### Table: maximum gap near the Fermi level and change in volume per atom of point defects in crystals that contain nitrogen

For 12 point defects in crystals that contain nitrogen, the table lists maximum gap near the Fermi level and change in volume per atom. These are calculated values, obtained with PBE in Quantum ESPRESSO.

```
crystal,crystal structure,defect,max. gap near the Fermi level (eV),change in volume (%)
Sc3InN4,Fmmm,"C-doped, cell of 32 atoms",0.5,0.7
Zr3N4,Fd-3m,4.17% Al,0.7,-0.9
ScAlN2,R-3m,"O-doped, cell of 28 atoms",1.0,-0.3
YScInN3,C2/m,25% Ge,1.0,-0.5
Ga3AlN4,P3m1,"C-doped, cell of 32 atoms",1.8,0.9
YSc2N3,C2/m,"Cd-doped, cell of 24 atoms",0.6,1.6
Sc2AlInN4,P2/m,"Pb-doped, cell of 32 atoms",1.3,1.7
Al3GaIn2N6,P31m,"Si-doped, cell of 36 atoms",1.3,0.2
Al5GaN6,P3m1,16.7% C,1.9,2.8
AlN,rock salt,"S-doped, cell of 54 atoms",3.6,3.8
Si3N4,I-43d,16.7% Ga,3.9,4.6
NaLiSi2Ge2N6,Cm,8.33% C,2.1,1.3
```

The table suggests that the maximum gap near the Fermi level tends to be larger in crystals whose change in volume per atom is larger, at least as a rule. Cd-doped YSc2N3 goes against this: its change in volume per atom is larger than that of Si-doped Al3GaIn2N6 (1.6 % against 0.2 %), yet its maximum gap near the Fermi level is smaller (0.6 eV against 1.3 eV). Of all the crystals here, Si3N4 with 16.7% Ga has the largest change in volume per atom (4.6 %) and Zr3N4 with 4.17% Al the smallest (−0.9 %).